# Calculated mean nearest-neighbour distance, bulk modulus and Young's modulus for crystals that contain nitrogen

For 8 crystals that contain nitrogen, the table gives mean nearest-neighbour distance, bulk modulus and Young's modulus. Everything in it was computed with rVV10 in the unnamed code.

```
crystal    structure  mean nearest-neighbour distance (Å)  bulk modulus (GPa)  Young's modulus (GPa)
BN         rock salt                                1.764              353.90                 658.74
AlB5N6         P-62m                                1.493              124.01                 179.55
B2PN            C2/m                                1.566               89.55                 142.94
B3P2N           Cmcm                                1.599               84.16                 132.56
Sc5InSbN5       P3m1                                2.172              108.50                  94.37
LiC2N3          Cmcm                                1.365               34.92                  44.02
Ge2BrN        Pmn2_1                                2.200               28.41                  43.98
PNF2          Cmc2_1                                1.569               17.26                  21.02
```

The highest bulk modulus here belongs to BN, at 353.90 GPa. The lowest bulk modulus belongs to PNF2, at 17.26 GPa. As a rule, a higher bulk modulus goes along with a higher Young's modulus in this table, though it doesn't hold for every pair. Sc5InSbN5 doesn't fit that tendency. Its bulk modulus is higher than that of B2PN (108.50 GPa against 89.55 GPa), yet its Young's modulus is lower (94.37 GPa against 142.94 GPa). Split the table by whether the crystals contain boron: the 4 that do average 162.91 GPa in bulk modulus, the others 47.27 GPa.